### Films that contain nickel: work function, maximum atomic spin moment and mean nearest-neighbour distance

The table below lists the work function, maximum atomic spin moment and mean nearest-neighbour distance of 12 films that contain nickel, all calculated with PBEsol in the unnamed code.

```
crystal             crystal structure                    film  work function (eV)  max. spin moment of an atom (μB)  mean nearest-neighbour distance (Å)
MnCo2Ni2CuPt2(110)                  –  8 Å, Cu at the surface               5.149                               3.1                                 2.46
Ni2Ag2Au(100)                       –  8 Å, Au at the surface               5.062                               0.4                                 2.55
Fe2Ni(100)                       C2/m                  12.3 Å               5.021                               2.8                                 2.43
MnGa2Ni4Re(100)                     –  8 Å, Re at the surface               4.987                               3.1                                 2.46
Ni4PdPt2(11-20)                   R3m                   4.0 Å               4.943                               1.0                                 2.41
Co2Ni2Pt(11-20)                   R3m                   6.4 Å               4.788                               1.9                                 2.38
Co2Ni2Cu(10-11)                  R-3m                   4.2 Å               4.787                               1.8                                 2.33
Ni6Pt(11-20)                     R-3m                   3.8 Å               4.785                               0.9                                 2.34
Fe3NiSi2(010)                    Amm2                   5.8 Å               4.759                               2.1                                 2.33
Fe5CoNi4(110)                    P2/m                   8.5 Å               4.601                               2.9                                 2.41
CeNiAs(11-20)                P6_3/mmc                   6.1 Å               3.425                               0.7                                 2.50
ScMnNi2P2(010)                 Pmc2_1                   6.9 Å               3.127                               2.7                                 2.32
```

Consider Ni2Ag2Au(100) and MnGa2Ni4Re(100): their work functions nearly coincide (5.062 eV and 4.987 eV), whereas the maximum atomic spin moment is 0.4 μB for the former and 3.1 μB for the latter. For these crystals, the work function and the maximum atomic spin moment appear to vary independently of one another.